Computed mean nearest-neighbour distances for crystals of space group P6_3/mcm

For 15 crystals of space group P6_3/mcm, the table gives mean nearest-neighbour distances as calculated with PET-OMat-S in UPET 0.3.1. The mean atomic mass is not a result of the calculations but follows directly from the formula.

```
crystal    mean nearest-neighbour distance (Å)  mean atomic mass (u)
Hf5GaSn3                                  2.85                 146.5
Sr5Bi3                                    3.41                 133.1
Nb5As6                                    2.62                  83.1
Y5Ge3                                     2.97                  82.8
Ti5Sn3                                    2.75                  74.4
Zr3Ti2Ge3                                 2.74                  73.4
Sc5Sn3                                    2.93                  72.6
Mo5Si3                                    2.52                  70.5
Zr5Si3                                    2.75                  67.5
Mn5Ge3                                    2.47                  61.6
Zr3C2N                                    2.32                  52.0
Nb5C6                                     2.22                  48.8
Fe5Si3                                    2.32                  45.4
Mn5Si3                                    2.35                  44.9
Sc5Si3                                    2.75                  38.6
```

With 3.41 Å, Sr5Bi3 has the largest mean nearest-neighbour distance in the table, while Nb5C6 has the smallest, 2.22 Å. The mean atomic mass and the mean nearest-neighbour distance tend to rise together: a crystal whose mean atomic mass is higher usually has a larger mean nearest-neighbour distance. Against the trend, the mean nearest-neighbour distance of Mn5Ge3 (2.47 Å) is smaller than that of Sc5Si3 (2.75 Å), even though the mean atomic mass of Mn5Ge3 is higher, 61.6 u against 38.6 u.